All values in the following table come from PBEsol calculations in VASP and give the maximum gap near the Fermi level, change in volume per atom and distance to the site's neighbours of 12 point defects in crystals that contain zinc.

| crystal | crystal structure | defect | max. gap near the Fermi level (eV) | change in volume (%) | mean distance to neighbours (Å) |
|---|---|---|---|---|---|
| ZnCdTe2 | P-4m2 | 6.25% Bi | 0.5 | 0.30 | 2.729 |
| Zn2TeS | R3m | Br-doped, cell of 28 atoms | 0.6 | 0.65 | 2.694 |
| Zn4HgS5 | R3m | 6.67% Cl | 0.7 | 2.05 | 2.593 |
| ZnCd2Se3 | P3m1 | Li-doped, cell of 36 atoms | 0.7 | 0.02 | 2.574 |
| Zn3Cd3Se2S4 | P3m1 | Al-doped, cell of 36 atoms | 0.9 | −0.07 | 2.371 |
| ZnAl4SnO8 | C2/m | 6.25% N | 1.4 | −1.17 | 1.923 |
| ZnS | P3m1 | As-doped, cell of 48 atoms | 1.6 | 0.59 | 2.384 |
| Zn3SeS2 | R3 | Bi-doped, cell of 24 atoms | 1.7 | 4.73 | 2.808 |
| Mg3ZnO4 | Pmm2 | 8.33% Li, +0.75% biaxial strain in the (010) plane | 2.1 | −0.83 | 2.108 |
| Na2Zn2S3 | P2_1/c | Li-doped, cell of 28 atoms | 2.1 | −1.97 | 2.499 |
| ZnCdC2O6 | R-3 | 12.5% Ga | 2.9 | 2.94 | 1.763 |
| Ba2ZnGe2O7 | P-42_1m | Ga-doped, cell of 24 atoms | 3.2 | 0.30 | 1.848 |

There is a general tendency for the distance to the site's neighbours to be smaller in crystals whose maximum gap near the Fermi level is larger, with some exceptions. One exception to this is Bi-doped Zn3SeS2, which has a larger maximum gap near the Fermi level than Li-doped ZnCd2Se3 (1.7 eV against 0.7 eV), yet its distance to the site's neighbours of 2.808 Å is larger than the 2.574 Å of Li-doped ZnCd2Se3. The largest distance to the site's neighbours in the table belongs to Bi-doped Zn3SeS2 (2.808 Å), and the smallest to ZnCdC2O6 with 12.5% Ga (1.763 Å).